### Calculated ionisation energy, electron affinity, surface energy and band gap of films that contain tellurium

For 8 films that contain tellurium, the ionisation energy, electron affinity, surface energy and band gap given below were calculated with r2SCAN, using VASP.

| crystal | crystal structure | film | ionisation energy (eV) | electron affinity (eV) | surface energy (J/m²) | band gap (eV) |
|---|---|---|---|---|---|---|
| Hg5Te2S3(11-20) | R3m | 4.4 Å | 5.5 | 3.8 | 0.09 | 1.6 |
| Cd2Hg2Te3Se(11-20) | R3m | 4.6 Å | 5.5 | 3.7 | 0.17 | 1.8 |
| ZnHg2TeS2(100) | Imm2 | 4.3 Å | 5.7 | 3.7 | 0.18 | 1.9 |
| ZnCdTe2(11-20) | P3m1 | 11.0 Å | 5.5 | 3.5 | 0.22 | 2.1 |
| InBiTe2(11-20) | R-3m | 4.5 Å | 4.6 | 3.8 | 0.24 | 0.7 |
| ZnCd2Te2Se(010) | Imm2 | 8.8 Å | 5.5 | 3.9 | 0.30 | 1.6 |
| ZnCdTeSe(11-20) | R3m | 8.6 Å | 5.7 | 3.8 | 0.33 | 1.9 |
| ScCuTe2(11-20) | P3m1 | 6.4 Å | 5.0 | 4.3 | 0.53 | 0.7 |

ScCuTe2(11-20) has the largest electron affinity in the table, 4.3 eV. The smallest value, 3.5 eV, belongs to ZnCdTe2(11-20). The table shows a tendency for the electron affinity and the band gap to vary in opposite directions. ZnCd2Te2Se(010) departs from this tendency: its electron affinity is larger than that of InBiTe2(11-20) (3.9 eV against 3.8 eV), yet its band gap is larger (1.6 eV against 0.7 eV).